## Calculated density of states near the Fermi level, distance to the site's neighbours and change in volume per atom of point defects in crystals that contain platinum

For 7 point defects in crystals that contain platinum, the density of states near the Fermi level, distance to the site's neighbours and change in volume per atom were calculated with PBEsol, using VASP 6.6.1, and are collected in the table.

```
crystal     crystal structure                                                              defect  DOS within 0.4 eV of the Fermi level (states/eV per atom)  mean distance to neighbours (Å)  change in volume (%)
PdPtSi2                Pmn2_1                                                              25% Ga                                                       0.23                             2.62                  1.18
NiPd2PtSi4                 Pm                                                            12.5% Au                                                       0.30                             2.71                  0.95
Pt8Si3Ge                 C2/m                                                            16.7% Ga                                                       0.29                             2.51                  0.38
PtSi                     Pnma                                                            6.25% Al                                                       0.23                             2.63                  0.11
PtRhW6                 P4/mmm                                          Ga-doped, cell of 32 atoms                                                       0.78                             2.79                 -0.11
PtTe                     R-3m  Sb-doped, +1% biaxial strain in the (0001) plane, cell of 28 atoms                                                       0.45                             2.61                 -0.38
CoNi3PdPt3              P-4m2                                                            16.7% Cu                                                       1.28                             2.66                 -1.80
```

In general, the density of states near the Fermi level is lower where the change in volume per atom is larger. An exception is seen for NiPd2PtSi4 with 12.5% Au and PtSi with 6.25% Al: NiPd2PtSi4 with 12.5% Au has the larger change in volume per atom of the two (0.95 % against 0.11 %), yet its density of states near the Fermi level is higher (0.30 states/eV per atom against 0.23 states/eV per atom). Averaged over the 4 crystals that contain silicon, the density of states near the Fermi level is 0.26 states/eV per atom. The remaining crystals average 0.84 states/eV per atom.